## A table of formation energy and density of states near the Fermi level for crystals that contain scandium

The table below collects the formation energy and density of states near the Fermi level for 13 crystals that contain scandium, computed with PBE in GPAW. Unlike the other columns, the mean atomic mass follows from the formula alone.

\begin{tabular}{lrrr}
\hline
crystal & formation energy (eV/atom) & DOS within 0.2 eV of the Fermi level (states/eV per atom) & mean atomic mass (u) \\
\hline
KScNb2O6 (Amm2) & -2.5625 & 0.336 & 37 \\
Sc2AlRuO6 (I4/m) & -2.3404 & 0.443 & 31 \\
ScAlIn2O6 (P4/mmm) & -1.7386 & 0.381 & 40 \\
ScNbB4 (Pmmm) & -0.9107 & 0.122 & 30 \\
ScCo3B2 (P6/mmm) & -0.5440 & 0.566 & 41 \\
ScZn2Au (Heusler) & -0.4607 & 0.331 & 93 \\
ScGa5Co (P4/mmm) & -0.4502 & 0.306 & 65 \\
ScNbH2 (Pmmm) & -0.3183 & 0.459 & 35 \\
ScAg2Au (Heusler) & -0.3174 & 0.676 & 114 \\
YScCoNi (Pmc2\_1) & -0.3164 & 0.873 & 63 \\
Sc2AlBi3 (P-6m2) & -0.2968 & 0.395 & 124 \\
Sc2Zr3Al3 (Amm2) & -0.1608 & 0.876 & 56 \\
ScHf2V (Pmm2) & 0.1907 & 1.103 & 113 \\
\hline
\end{tabular}

- Broadly, crystals with a higher formation energy also have a higher density of states near the Fermi level, though not every pair follows this.
- Take ScGa5Co and Sc2AlRuO6, though. The formation energy of ScGa5Co is higher, -0.4502 eV/atom to -2.3404 eV/atom, but its density of states near the Fermi level, at 0.306 states/eV per atom, is lower than the 0.443 states/eV per atom of Sc2AlRuO6.
- A further pair goes against the trend. Comparing ScNbB4 with KScNb2O6, the formation energy is -0.9107 eV/atom against -2.5625 eV/atom, so ScNbB4 has the higher formation energy, while its density of states near the Fermi level comes out lower: 0.122 states/eV per atom against 0.336 states/eV per atom.
- Of all the crystals here, ScHf2V gives the highest density of states near the Fermi level, 1.103 states/eV per atom, and ScNbB4 the lowest density of states near the Fermi level, 0.122 states/eV per atom.
- In formation energy, ScNbH2 and YScCoNi are almost level, -0.3183 eV/atom against -0.3164 eV/atom. In density of states near the Fermi level they are clearly apart, 0.459 states/eV per atom against 0.873 states/eV per atom.
- Here's one grouping: 3 crystals that contain niobium, with a mean density of states near the Fermi level of 0.306 states/eV per atom, and the others, with a mean of 0.595 states/eV per atom.

Calculations like these do not tell us whether every one of these crystals can actually be made, and some exist only on paper.